This table covers 8 antimony vacancies. It shows defect formation energy, maximum shift of a host atom and outward shift of the neighbours. Each value is a MACE-MPA-0+D3(BJ) result from MACE 0.3.16.

| crystal | crystal structure | defect | defect formation energy (eV) | max. shift of a host atom (Å) | mean outward shift of neighbours (Å) |
|---|---|---|---|---|---|
| AlIn3SbP3 | R3m | Sb vacancy, cell of 31 atoms | 0.2 | 0.65 | -0.556 |
| Al2In2SbAs3 | R3m | Sb vacancy, cell of 31 atoms | 0.5 | 0.70 | -0.603 |
| Sb4Te5Se | Pm | Sb vacancy (site 3 of 4), cell of 29 atoms | 1.0 | 0.19 | -0.059 |
| In5Sb2P3 | Cm | Sb vacancy (site 2 of 2), cell of 29 atoms | 1.2 | 0.81 | -0.625 |
| BiSb3Te5Se | Cm | Sb vacancy (site 2 of 3), cell of 29 atoms | 1.3 | 0.20 | -0.027 |
| Bi2Sb2Te3Se3 | R3m | Sb vacancy (site 2 of 2), cell of 29 atoms | 1.4 | 0.19 | -0.035 |
| Sb2Se3 | Pnma | Sb vacancy (5-fold site), cell of 39 atoms | 1.8 | 0.56 | -0.066 |
| Al4SbAs3 | P-43m | Sb vacancy, cell of 31 atoms | 2.5 | 0.57 | -0.565 |

Outward shift of the neighbours spans from -0.625 Å for the Sb vacancy in In5Sb2P3 to -0.027 Å for the Sb vacancy in BiSb3Te5Se. So the Sb vacancy in BiSb3Te5Se has the largest outward shift of the neighbours and the Sb vacancy in In5Sb2P3 the smallest outward shift of the neighbours. There is a tendency here. Crystals with a larger outward shift of the neighbours mostly show a smaller maximum shift of a host atom. The Sb vacancy in BiSb3Te5Se goes against this. Its outward shift of the neighbours is larger than that of the Sb vacancy in Sb4Te5Se, -0.027 Å against -0.059 Å. Yet its maximum shift of a host atom is larger: 0.20 Å against 0.19 Å. Of the crystals listed, 4 contain selenium. On average their outward shift of the neighbours is -0.047 Å, against -0.587 Å for the rest. Two points about the defects. They are neutral, and their energies assume atoms are exchanged with the pure elements.